Table of volume per atom and effective electron mass for crystals of space group R-3m that contain oxygen

Below are 13 crystals of space group R-3m that contain oxygen with their volume per atom and effective electron mass. The values come from PBEsol calculations run in VASP. No calculation lies behind the mean atomic mass. It follows directly from the formula.

| crystal | mean atomic mass (u) | volume per atom (Å³) | electron mass (mₑ) |
|---|---|---|---|
| Cu3AuO2 | 69.9 | 13.73 | 0.69 |
| CaTa4Sn3O14 | 61.1 | 13.38 | 0.88 |
| HfTiO4 | 48.4 | 9.85 | 0.95 |
| Cs2ZnS2O6 | 44.7 | 16.53 | 0.52 |
| GeSnO4 | 42.6 | 24.61 | 0.30 |
| RbKI2O8 | 42.2 | 21.04 | 0.79 |
| MgZn4O5 | 36.6 | 9.67 | 0.22 |
| MnO | 35.5 | 10.40 | 0.32 |
| Zn2AlGa3O8 | 35.4 | 10.17 | 0.26 |
| SrCa3O4 | 34.0 | 14.41 | 0.54 |
| Sc3NO3 | 28.1 | 12.35 | 0.62 |
| Na2Li2SeO | 25.8 | 17.39 | 0.31 |
| Mg4ZnO5 | 24.3 | 9.41 | 0.36 |

Between the mean atomic mass and the volume per atom, this table shows no clear connection. At one end of the volume per atom column stands GeSnO4 with 24.61 Å³. At the other end stands Mg4ZnO5 with 9.41 Å³.

These results say nothing about whether each crystal can actually be made. Some are known only from calculations.